**Mean nearest-neighbour distance, effective electron mass and density of crystals that contain silicon**

Table of mean nearest-neighbour distance, effective electron mass and density for 11 crystals that contain silicon. The calculations were done in GPAW 26.7.0 with PBE. Mean atomic mass is worked out from the formula, not computed in the runs.

| crystal | structure | mean atomic mass (u) | mean nearest-neighbour distance (Å) | electron mass (mₑ) | density (g/cm³) |
|---|---|---|---|---|---|
| SiGeN2O | Cm | 28.9 | 1.73 | 0.45 | 3.64 |
| SnSiO3 | cubic perovskite | 39.0 | 2.01 | 0.30 | 6.30 |
| Hf2SiSnO8 | Immm | 52.6 | 1.93 | 0.38 | 7.56 |
| Al2SiO5 | P-1 | 20.3 | 1.74 | 0.40 | 3.51 |
| SiGe4SnN8 | C2/m | 39.2 | 1.95 | 0.18 | 6.19 |
| Zr2HfSiO8 | I-4 | 43.1 | 1.90 | 2.99 | 6.58 |
| SiGe3O8 | Cmmm | 31.2 | 1.85 | 0.26 | 5.54 |
| Sr2ZrSi2O8 | P4bm | 34.7 | 1.82 | 0.49 | 3.86 |
| TiSiSnO6 | P1 | 32.3 | 1.74 | 1.30 | 3.15 |
| Si2GeN4 | Pm | 26.4 | 1.77 | 0.41 | 3.84 |
| Si5Ge6Sn | P-4m2 | 57.9 | 2.46 | 0.29 | 4.14 |

In most cases the crystal with the higher mean atomic mass also has the larger mean nearest-neighbour distance. Compare Hf2SiSnO8 with SnSiO3: mean atomic mass is 52.6 u and 39.0 u, mean nearest-neighbour distance is 1.93 Å and 2.01 Å. So Hf2SiSnO8 has the higher mean atomic mass but the smaller mean nearest-neighbour distance. Si5Ge6Sn comes out with the largest mean nearest-neighbour distance, 2.46 Å. The smallest mean nearest-neighbour distance belongs to SiGeN2O, at 1.73 Å.

Calculations of this kind don't show whether all of these crystals can be made, and some exist only on paper.